Summary of formation energy and maximum atomic spin moment for crystals that contain ruthenium

Calculations with PBEsol in VASP 6.6.1 gave the formation energy and maximum atomic spin moment listed here for 9 crystals that contain ruthenium. The mean atomic mass followed directly from the chemical formula.

```
crystal      structure  mean atomic mass (u)  formation energy (eV/atom)  max. spin moment of an atom (μB)
Ru4GeSn          P-6m2                    99                       0.205                              0.49
Co3RhRu2          P3m1                    80                       0.159                              1.43
Fe2Ni3Ru3         Pmmm                    74                       0.105                              2.35
CrAlRu2        Heusler                    70                      -0.312                              1.20
Ti2Nb2Co3Ru       Fmmm                    70                      -0.262                              1.15
Fe4Co5NiRu2     I4/mmm                    65                       0.076                              2.37
ZrRu2PbO6       P4/mmm                    60                      -1.302                              0.40
La2GaRuO6         I4/m                    54                      -2.479                              0.72
Ca2ZrRuO6         I4/m                    37                      -2.625                              1.39
```

The smallest maximum atomic spin moment in the table belonged to ZrRu2PbO6 (0.40 μB), the largest to Fe4Co5NiRu2 (2.37 μB). In this set, the maximum atomic spin moment did not follow the formation energy in any recognisable pattern.

Calculations of this kind do not tell whether every crystal here can be made. Some of them exist only on paper.